Listed below are 9 films that contain gallium together with their minimum direct gap and ionisation energy. The values come from PBE calculations performed in GPAW. The geometries were taken from an earlier relaxation performed with r2SCAN.

```
crystal	crystal structure	film	minimum direct gap (eV)	ionisation energy (eV)
Al4GaAs5(010)	Cm	8.0 Å	1.44	5.3
GaP(110)	zinc blende	5.8 Å	0.81	5.4
Ga3Sb2P(010)	Imm2	18.7 Å	0.39	4.4
GaN(110)	zinc blende	9.5 Å	1.73	5.7
Al2GaAs3(100)	Imm2	12.1 Å	1.37	5.1
Ga3Sb2As(010)	Imm2	19.0 Å	0.32	4.5
AlGaInAs3(11-20)	P3m1	4.1 Å	1.89	5.2
Al2GaSb2As(010)	Imm2	12.7 Å	0.72	4.8
AlGaBAs3(11-20)	P3m1	9.6 Å	0.89	4.9
```

Among the crystals listed, AlGaInAs3(11-20) has the largest minimum direct gap, at 1.89 eV, while Ga3Sb2As(010) has the smallest, at 0.32 eV. There is a general tendency for the minimum direct gap to increase along with the ionisation energy, with some departures from it. GaP(110) and Al2GaAs3(100) run counter to this tendency. GaP(110) has the higher ionisation energy of the two, 5.4 eV against 5.1 eV, but a smaller minimum direct gap, 0.81 eV against 1.37 eV. For the 3 entries that contain antimony, the minimum direct gap averages 0.48 eV. The corresponding mean for the other entries is 1.35 eV.